Calculated gap between filled and empty levels and maximum atomic spin moment of point defects in crystals that contain silicon

Below are the gap between filled and empty levels and maximum atomic spin moment of 6 point defects in crystals that contain silicon, as calculated using PBE in ABINIT.

| crystal | crystal structure | defect | gap between filled and empty levels (eV) | max. spin moment of an atom (μB) |
|---|---|---|---|---|
| TiSiO4 | C2 | 4.17% N, +0.5% biaxial strain in the (110) plane | 0.51 | 0.378 |
| Si2GeN4 | P1 | Sb-doped, cell of 28 atoms | 0.23 | 0.264 |
| Si4SnC5 | P3m1 | Bi-doped, cell of 40 atoms | 0.00 | 0.332 |
| SiGe5N8 | I-4 | Ge vacancy (site 1 of 2), cell of 27 atoms | 0.00 | 0.626 |
| SiO2 | P3_121 | Si vacancy, cell of 26 atoms | 0.27 | 0.737 |
| Si3GeSn2N8 | Pm | 12.5% C | 0.26 | 0.557 |

Comparing gap between filled and empty levels with maximum atomic spin moment across the table shows no obvious pattern.